Films that contain arsenic compared by ionisation energy, surface energy and minimum direct gap

For 14 films that contain arsenic, ionisation energy, surface energy and minimum direct gap were calculated with r2SCAN, using VASP. The results are collected below.

\begin{tabular}{lrrrrr}
\hline
crystal & crystal structure & film & ionisation energy (eV) & surface energy (J/m²) & minimum direct gap (eV) \\
\hline
AlGa4As4P(100) & Imm2 & 4.0 Å & 5.63 & 0.626 & 2.0 \\
AlInAsP(100) & Pmn2\_1 & 6.1 Å & 5.63 & 0.831 & 1.0 \\
BAs(110) & zinc blende & 6.8 Å & 5.48 & 1.583 & 1.9 \\
GaAs(110) & zinc blende & 4.0 Å & 5.47 & 0.568 & 2.1 \\
Al2Ga3As5(100) & I-4m2 & 8.0 Å & 5.38 & 0.772 & 1.7 \\
Ga3InAs2P2(010) & Cm & 10.0 Å & 5.33 & 0.745 & 1.4 \\
GaIn4As5(11-20) & R3m & 6.4 Å & 5.17 & 0.605 & 1.0 \\
Al3Sb2As(010) & Imm2 & 12.7 Å & 5.14 & 0.653 & 1.4 \\
In3SbAsP(010) & Cm & 6.6 Å & 5.10 & 0.576 & 1.1 \\
PtSbAs(001) & P2\_13 & 12.4 Å & 4.96 & 1.001 & 0.2 \\
Cu2AsCl(11-20) & P3m1 & 5.0 Å & 4.94 & 0.205 & 0.3 \\
In5Sb3As2(11-20) & R3m & 9.0 Å & 4.91 & 0.433 & 1.0 \\
CsCd4As3(11-20) & R-3m & 9.0 Å & 4.08 & 0.377 & 0.6 \\
Cs4CdAsP(11-20) & R3m & 9.3 Å & 2.47 & 0.242 & 0.7 \\
\hline
\end{tabular}

- BAs(110) and Cu2AsCl(11-20) mark the two ends of the range in surface energy, with 1.583 J/m² and 0.205 J/m².
- For most crystals, the higher the ionisation energy, the higher the surface energy.
- The trend does not always hold. GaAs(110) has a higher ionisation energy than PtSbAs(001) (5.47 eV against 4.96 eV), yet its surface energy is lower: 0.568 J/m² compared with 1.001 J/m².
- The tendency likewise fails for AlGa4As4P(100) and Al2Ga3As5(100). With 5.63 eV against 5.38 eV, AlGa4As4P(100) has the higher ionisation energy, while its surface energy (0.626 J/m²) is lower than that of Al2Ga3As5(100) (0.772 J/m²).
- Similar ionisation energy does not mean similar surface energy: BAs(110) and Al2Ga3As5(100) have ionisation energies of 5.48 eV and 5.38 eV, yet surface energies of 1.583 J/m² and 0.772 J/m².